### Band gaps of crystals of space group I-42d that contain selenium

PBEsol calculations in VASP 6.6.1 gave the band gaps listed here for 16 crystals of space group I-42d that contain selenium. Mean atomic mass is fixed by the formula and is not a result of the calculations.

| crystal | mean atomic mass (u) | band gap (eV) |
|---|---|---|
| Cd2SeS | 84 | 0.71 |
| KInSe2 | 78 | 1.33 |
| ScCuSe2 | 67 | 1.07 |
| SiSe2 | 62 | 2.25 |
| TlCuSe2 | 106 | 0.00 |
| Hg2TeSe | 152 | 0.00 |
| Zn2SeS | 60 | 1.62 |
| CuBSe2 | 58 | 1.36 |
| Ga2GeSe | 73 | 0.33 |
| AlCuSe2 | 62 | 0.95 |
| SnSe2 | 92 | 0.97 |
| ZnBeSe2 | 58 | 2.51 |
| LiTlSe2 | 92 | 0.85 |
| Zn2TeSe | 84 | 1.15 |
| AlAgSe2 | 73 | 1.08 |
| CuAsSe2 | 74 | 0.16 |

In most cases, a crystal with a higher mean atomic mass has a smaller band gap. KInSe2 goes against this: its mean atomic mass is higher than that of AlCuSe2 (78 u against 62 u), yet its band gap is larger (1.33 eV against 0.95 eV). Averaged over the 3 crystals that contain zinc, the band gap is 1.76 eV. For the others it is 0.85 eV.

PBEsol tends to give band gaps below the measured values.